# Calculated densities of states near the Fermi level of crystals that contain molybdenum

The 12 crystals that contain molybdenum in the table were treated with LAK in VASP, and their densities of states near the Fermi level are given as calculated. All structures were first relaxed with r2SCAN and then used for these calculations. The column of mean atomic mass is fixed by the composition and does not depend on the calculations.

```
crystal    structure  DOS within 0.2 eV of the Fermi level (states/eV per atom)  mean atomic mass (u)
Nb2Mo3        I4/mmm                                                        0.5                  94.7
TaMo            R-3m                                                        0.8                 138.4
Nb3MoN4         Pmm2                                                        0.2                  53.8
Nb3Ru4Mo        Pmmm                                                        1.0                  97.4
Na2TiMoO6     P4/mmm                                                        0.1                  28.6
W3Mo2N5           Cm                                                        0.5                  81.3
Nb3Mo3C4        P4mm                                                        0.4                  61.5
NiPtMo2         Pmm2                                                        0.7                 111.4
MoSnS4          Cmmm                                                        0.4                  57.1
Ti3Cu5Mo2       P3m1                                                        0.9                  65.3
Nb3W2Mo2        Fmm2                                                        0.6                 119.8
Pd4Mo           I4/m                                                        0.8                 104.3
```

Ordered by mean atomic mass, the crystals fall roughly into the same order of density of states near the Fermi level. One departure from this trend concerns Nb3W2Mo2 and Ti3Cu5Mo2. Although the mean atomic mass of Nb3W2Mo2 is higher (119.8 u versus 65.3 u), its density of states near the Fermi level is lower (0.6 states/eV per atom versus 0.9 states/eV per atom). The lowest density of states near the Fermi level, 0.1 states/eV per atom, belongs to Na2TiMoO6, and the highest, 1.0 states/eV per atom, to Nb3Ru4Mo.